## Density of states near the Fermi level and distance to the site's neighbours of point defects in crystals that contain vanadium

Unnamed-code calculations with HSE06 give the density of states near the Fermi level and distance to the site's neighbours of the 12 point defects in crystals that contain vanadium listed here.

\begin{tabular}{lrrrr}
\hline
crystal & crystal structure & defect & DOS within 0.4 eV of the Fermi level (states/eV per atom) & mean distance to neighbours (Å) \\
\hline
V & bcc & Pb-doped, cell of 54 atoms & 1.1 & 2.785 \\
TaV2 & cubic Laves & 25\% Sc & 1.0 & 3.053 \\
V3Ge & Pm-3n & 4.17\% Mo & 0.8 & 2.761 \\
V3Pd & Pm-3n & 8.33\% Mo & 0.8 & 2.785 \\
VRh & P4/mmm & Mo-doped, cell of 32 atoms & 0.7 & 2.640 \\
V3Sn & Pm-3n & 16.7\% Mo & 0.7 & 2.862 \\
V3Pt & Pm-3n & 8.33\% Hf & 0.7 & 2.854 \\
VIr & P4/mmm & Mo-doped, cell of 32 atoms & 0.7 & 2.667 \\
V3Ir & Pm-3n & Ru-doped, cell of 32 atoms & 0.4 & 2.638 \\
VIr3 & Cu3Au type & Pt-doped, cell of 32 atoms & 0.4 & 2.700 \\
VB2 & P6/mmm & Ta-doped, cell of 24 atoms & 0.3 & 2.332 \\
VO2 & Pnma & Nb-doped, cell of 24 atoms & 0.0 & 1.983 \\
\hline
\end{tabular}

Distance to the site's neighbours and density of states near the Fermi level tend to increase together across the table. One departure: V3Sn with 16.7% Mo exceeds V3Ge with 4.17% Mo in distance to the site's neighbours (2.862 Å against 2.761 Å), while its density of states near the Fermi level of 0.7 states/eV per atom is lower than the 0.8 states/eV per atom of V3Ge with 4.17% Mo. The distance to the site's neighbours ranges from 1.983 Å for Nb-doped VO2 to 3.053 Å for TaV2 with 25% Sc.